Using SIESTA 5.4.2, the net spin moment per atom and formation energy of the 8 crystals that contain iron collected in this table were computed with PBE.

| crystal | net moment per atom (μB) | formation energy (eV/atom) |
|---|---|---|
| FeO (R-3m) | 0.000 | −1.018 |
| Fe4B3 (C2/c) | 0.992 | −0.333 |
| CrFeB (Fmmm) | 0.000 | −0.321 |
| Hf3TaFe8 (P3m1) | 1.041 | −0.280 |
| Ta2MnFe (P4/mmm) | 0.207 | −0.192 |
| Nb3Ga2Fe3C2 (P-4m2) | 0.566 | −0.115 |
| FeSb2 (Pnnm) | 0.341 | 0.098 |
| FeAuTe2 (P-3m1) | 0.000 | 0.220 |

Comparing the net spin moment per atom with the formation energy across the table reveals no systematic trend.